With MACE-MPA-0 in MACE, the maximum shift of a host atom and outward shift of the neighbours were calculated for 16 point defects in crystals that contain nitrogen. The table collects the results.

| crystal | crystal structure | defect | max. shift of a host atom (Å) | mean outward shift of neighbours (Å) |
|---|---|---|---|---|
| Ti6CN5 | P2/m | Ti vacancy (site 3 of 4), cell of 23 atoms | 0.1 | 0.05 |
| Si3N4 | P6_3/m | Si vacancy, cell of 27 atoms | 0.2 | 0.12 |
| Ga5InN6 | Cm | Ga vacancy (site 5 of 5), cell of 35 atoms | 0.3 | 0.17 |
| Y3Sc2AlN6 | P3m1 | N vacancy (site 1 of 6), cell of 35 atoms | 0.3 | 0.17 |
| Sc3AlN4 | I4/mmm | Sc-on-Al antisite, cell of 32 atoms | 0.1 | 0.05 |
| Sc5AlN6 | P2/m | Sc vacancy (site 2 of 3), cell of 23 atoms | 0.1 | 0.10 |
| Ga3InN4 | Amm2 | N vacancy (next to 3 Ga and 1 In), −0.5% biaxial strain in the (010) plane, cell of 31 atoms | 0.4 | -0.07 |
| ScGaN2 | R-3m | Ga vacancy, cell of 27 atoms | 0.2 | 0.15 |
| Cr2W2CN | P4mm | Cr-on-W antisite (next to 1 C and 4 N), cell of 24 atoms | 0.1 | -0.06 |
| Ga2PN | P3m1 | P-on-N antisite, −4.5% biaxial strain in the (0001) plane, cell of 36 atoms | 0.3 | 0.27 |
| Hf2CrCN2 | P3m1 | C-on-N antisite (next to 6 Hf), cell of 24 atoms | 0.0 | -0.01 |
| Ta5NbN3 | Cm | Nb-on-Ta antisite (site 3 of 3), cell of 27 atoms | 0.0 | 0.03 |
| ZrHfCN | R3m | Zr-on-Hf antisite, cell of 28 atoms | 0.0 | 0.03 |
| Si2CN4 | Aea2 | Si vacancy, cell of 27 atoms | 1.2 | 0.24 |
| Al2GaBP3N | Amm2 | Ga vacancy, cell of 31 atoms | 0.6 | 0.33 |
| Y2Sc2InN5 | C2/m | N vacancy (next to 2 Sc and 4 Y), cell of 29 atoms | 0.2 | 0.10 |

At the top end of the outward shift of the neighbours range stands the Ga vacancy in Al2GaBP3N with 0.33 Å. The bottom end is the N vacancy in Ga3InN4 with -0.07 Å. As a tendency, maximum shift of a host atom and outward shift of the neighbours rise together. Entries with a larger maximum shift of a host atom generally show a larger outward shift of the neighbours. Against this tendency, the N vacancy in Ga3InN4 has a larger maximum shift of a host atom than the Sc vacancy in Sc5AlN6 (0.4 Å against 0.1 Å) but a smaller outward shift of the neighbours (-0.07 Å against 0.10 Å).